### The surface energy and work function of selected films with (100) faces, as calculated

For 15 films with (100) faces, we report the surface energy and work function as obtained from calculations with LDA, run in VASP 6.6.1.

<table>
<tr><th>crystal</th><th>crystal structure</th><th>film</th><th>surface energy (J/m²)</th><th>work function (eV)</th></tr>
<tr><td>VO2(100)</td><td>P4_2/mnm</td><td>11.3 Å</td><td>0.990</td><td>6.029</td></tr>
<tr><td>Ir5Ru(100)</td><td>C2/m</td><td>6.6 Å</td><td>2.875</td><td>5.613</td></tr>
<tr><td>Mg2ZnO3(100)</td><td>P2_1/m</td><td>15.3 Å</td><td>3.008</td><td>5.612</td></tr>
<tr><td>CuH2(100)</td><td>rutile</td><td>8.3 Å</td><td>0.234</td><td>5.500</td></tr>
<tr><td>FeCoNi(100)</td><td>C2/m</td><td>5.9 Å</td><td>2.500</td><td>5.433</td></tr>
<tr><td>PtGe(100)</td><td>Pnma</td><td>11.4 Å</td><td>1.644</td><td>5.072</td></tr>
<tr><td>TiNbO4(100)</td><td>Cmmm</td><td>13.1 Å</td><td>0.987</td><td>5.029</td></tr>
<tr><td>GaIn3Te4(100)</td><td>I-42m</td><td>16.4 Å</td><td>0.279</td><td>4.739</td></tr>
<tr><td>NiGe(100)</td><td>Pnma</td><td>5.3 Å</td><td>1.963</td><td>4.737</td></tr>
<tr><td>AlNi2Bi(100)</td><td>Pmn2_1</td><td>7.9 Å</td><td>1.354</td><td>4.599</td></tr>
<tr><td>NbW(100)</td><td>Cmmm</td><td>11.2 Å</td><td>3.769</td><td>4.195</td></tr>
<tr><td>YB4(100)</td><td>P4/mbm</td><td>14.0 Å</td><td>2.908</td><td>3.993</td></tr>
<tr><td>MgSn(100)</td><td>Pmmn</td><td>5.3 Å</td><td>0.614</td><td>3.691</td></tr>
<tr><td>LaNiBN(100)</td><td>P4/nmm</td><td>5.6 Å</td><td>1.919</td><td>3.203</td></tr>
<tr><td>HfSi(100)</td><td>Pnma</td><td>10.2 Å</td><td>2.815</td><td>3.098</td></tr>
</table>

The surface energies do not follow the work functions in any clear way across this set. GaIn3Te4(100) and NiGe(100) have nearly the same work function, 4.739 eV and 4.737 eV, but clearly different surface energies, 0.279 J/m² and 1.963 J/m². Of all entries, NbW(100) has the highest surface energy, at 3.769 J/m², while CuH2(100) has the lowest surface energy, at 0.234 J/m².